### Computed Fermi velocity and density across crystals of space group R-3m that contain carbon

Here you will find 10 crystals of space group R-3m that contain carbon with their Fermi velocity and density, each value calculated using r2SCAN as implemented in VASP 6.6.1.

| crystal | mean Fermi velocity (×10⁵ m/s) | density (g/cm³) |
|---|---|---|
| Nb2GeC | 5.06 | 7.7 |
| Y2C | 2.26 | 4.5 |
| Hf2CN | 9.46 | 13.3 |
| Si3C | 7.29 | 2.6 |
| TaVC2 | 5.00 | 10.5 |
| Zr2CN | 8.50 | 6.9 |
| ZrNbC2 | 6.58 | 7.2 |
| Ta2GeC | 5.83 | 12.8 |
| Ti2CN | 6.20 | 5.1 |
| TaW2C | 4.26 | 16.5 |

Knowing the density of a crystal here tells you little about its Fermi velocity, because the two do not track each other in any clear way.